In this section we look at 10 crystals that contain nitrogen, whose mean nearest-neighbour distance and band gap were calculated with r2SCAN+D3(BJ) in GPAW 26.7.0 and are given in the table below.

\begin{tabular}{lrrr}
\hline
crystal & structure & mean nearest-neighbour distance (Å) & band gap (eV) \\
\hline
B2PN & Cm & 1.611 & 0.00 \\
BN & NiAs type & 1.747 & 1.86 \\
GaN & rock salt & 2.108 & 1.13 \\
B4PN3 & P-6m2 & 1.568 & 0.20 \\
Ge3N4 & P6\_3/m & 1.834 & 2.70 \\
AlGa2P2N & P3m1 & 2.134 & 0.00 \\
MgSiN2 & P3m1 & 1.777 & 2.25 \\
InB5PN5 & P3m1 & 1.698 & 0.00 \\
MgSiN2 & P-6m2 & 1.850 & 0.00 \\
AlBSbN & P-6m2 & 1.993 & 0.18 \\
\hline
\end{tabular}

The crystals Ge3N4 and MgSiN2 (P-6m2) have nearly the same mean nearest-neighbour distance, 1.834 Å and 1.850 Å, yet their band gap differs clearly, at 2.70 eV for Ge3N4 and 0.00 eV for MgSiN2 (P-6m2). The band gap does not appear to follow the mean nearest-neighbour distance in any clear way across this table.